## Sheets that contain sulfur: mean nearest-neighbour distance and work function

For 6 sheets that contain sulfur I calculated the mean nearest-neighbour distance and work function with optB86b-vdW, using VASP, and collected the results in the table below.

| crystal | form | mean nearest-neighbour distance (Å) | work function (eV) |
|---|---|---|---|
| TiSnSe3S | 2 layers | 2.546 | 5.9 |
| MoSnSe2S2 | single layer | 2.496 | 5.9 |
| WSnSe2S2 | single layer | 2.493 | 5.8 |
| ReSnSe2S2 | single layer | 2.477 | 5.4 |
| WS2 | single layer | 2.414 | 5.8 |
| VMoS4 | single layer | 2.361 | 6.1 |

The work function ranges from 5.4 eV for ReSnSe2S2 up to 6.1 eV for VMoS4. If you compare the mean nearest-neighbour distance column with the work function column, there is no clear pattern between them in this set.